This table covers 12 crystals that contain aluminium. For each, it gives the elastic constant C44, elastic constant C33 and volume per atom. We calculated them with SevenNet-0+D3(BJ) in SevenNet.

```
crystal        structure  C44 (GPa)  C33 (GPa)  volume per atom (Å³)
ZrAl2PbO6         P4/mmm        107      337.6                10.323
YScAl2O6           P-3m1        129      301.1                11.123
AlGa4N5              R3m         78      372.8                11.289
AlGa3In2N6          P3m1         63      317.0                12.662
AlN             wurtzite         99      326.7                10.396
AlGa3In2P6          P3m1         23      132.7                21.850
Al4Se3S             P3m1          5       33.8                24.017
AlGa3Sb2As2         P3m1         16      105.4                25.524
Al2Ga2SbAs3          R3m         19      102.5                24.277
ScAl6InN8           R-3m        141      527.3                 9.095
YSc3Al4In4N12       P3m1         86      350.4                11.092
LaYAlGaO6             R3         45      254.2                11.100
```

Of all crystals here, AlGa3Sb2As2 has the largest volume per atom, with 25.524 Å³. At the other end is ScAl6InN8, with 9.095 Å³. The volume per atom tends to fall as the elastic constant C44 rises. When the elastic constant C44 is higher, the volume per atom is mostly smaller.

YScAl2O6 and AlN break the pattern. The elastic constant C44 is 129 GPa for YScAl2O6 and 99 GPa for AlN. The volume per atom is 11.123 Å³ for YScAl2O6 and 10.396 Å³ for AlN, so that of YScAl2O6 is larger. A mean volume per atom of 10.907 Å³ holds for the 5 crystals that contain nitrogen. The other crystals have a mean volume per atom of 18.316 Å³.